Table of surface energy, band gap and ionisation energy for films that contain hafnium

Here you'll find 11 films that contain hafnium. For each, the surface energy, band gap and ionisation energy were calculated with PBE in CP2K.

| crystal | crystal structure | film | surface energy (J/m²) | band gap (eV) | ionisation energy (eV) |
|---|---|---|---|---|---|
| ZrHfO4(010) | Pc | 10.6 Å | 1.14 | 4.01 | 7.206 |
| MgHf2O5(001) | Cmcm | 15.7 Å | 1.64 | 3.77 | 5.515 |
| ZrHf2TiO8(010) | Cmm2 | 6.8 Å | 0.65 | 3.36 | 7.368 |
| Sr2HfO4(010) | Pbam | 15.5 Å | 1.13 | 2.98 | 4.277 |
| HfTiO4(100) | C2/m | 15.4 Å | 0.96 | 2.18 | 5.996 |
| HfSnO4(100) | Cmmm | 6.8 Å | 0.72 | 1.61 | 7.850 |
| Hf2S3O(001) | P2_1 | 6.6 Å | 0.61 | 1.60 | 5.890 |
| MgHfN2(110) | I-42d | 5.1 Å | 1.84 | 1.19 | 3.776 |
| HfSiC2(11-20) | R3m | 9.9 Å | 1.50 | 0.78 | 3.589 |
| SrHfCO(11-20) | R3m | 3.4 Å | 0.99 | 0.70 | 2.784 |
| HfC(110) | zinc blende | 10.7 Å | 1.98 | 0.19 | 3.147 |

On the whole, a higher ionisation energy goes along with a larger band gap in this table. HfSnO4(100) doesn't follow this tendency: its ionisation energy is higher than that of MgHf2O5(001) (7.850 eV against 5.515 eV), yet its band gap is smaller (1.61 eV against 3.77 eV).

Among these, HfSnO4(100) has the highest ionisation energy (7.850 eV) and SrHfCO(11-20) has the lowest ionisation energy (2.784 eV). On average, the ionisation energy is 3.173 eV for the 3 crystals that contain carbon and 5.985 eV for the rest.